I have now computed formation energies for 12 crystals that contain copper with LDA, running VASP, and the results are collected in the following table. The mean atomic mass column is taken from the formulas and not from any of the runs.

| crystal | structure | formation energy (eV/atom) | mean atomic mass (u) |
|---|---|---|---|
| NiCu7Ag2Ir2 | Pmm2 | 0.168 | 91.97 |
| CuAuSb | P4/nmm | 0.154 | 127.43 |
| InCuSe | Cmme | 0.138 | 85.78 |
| Fe2CoCu | Pmmm | 0.103 | 58.54 |
| Cu3Sn | Fm-3m | 0.052 | 77.34 |
| Co2Ni2Cu | R3m | 0.038 | 59.76 |
| AlCu6Pt | R-3m | -0.123 | 75.42 |
| Al8CuAg6Pt | Pmmm | -0.185 | 70.11 |
| CoNi3Cu2Sn6 | P-3m1 | -0.221 | 89.53 |
| Al2CuRu | Cmmm | -0.251 | 54.64 |
| Al2CoCu | Cmmm | -0.309 | 44.11 |
| CaCeCuO4 | Aem2 | -2.736 | 43.96 |

I see a general tendency for a higher formation energy to go with a higher mean atomic mass. The trend does not hold for Fe2CoCu and CoNi3Cu2Sn6. Although the formation energy of Fe2CoCu is higher (0.103 eV/atom compared with -0.221 eV/atom), its mean atomic mass of 58.54 u is lower than the 89.53 u of CoNi3Cu2Sn6. Among these results, CaCeCuO4 has the lowest formation energy (-2.736 eV/atom) and NiCu7Ag2Ir2 the highest formation energy (0.168 eV/atom).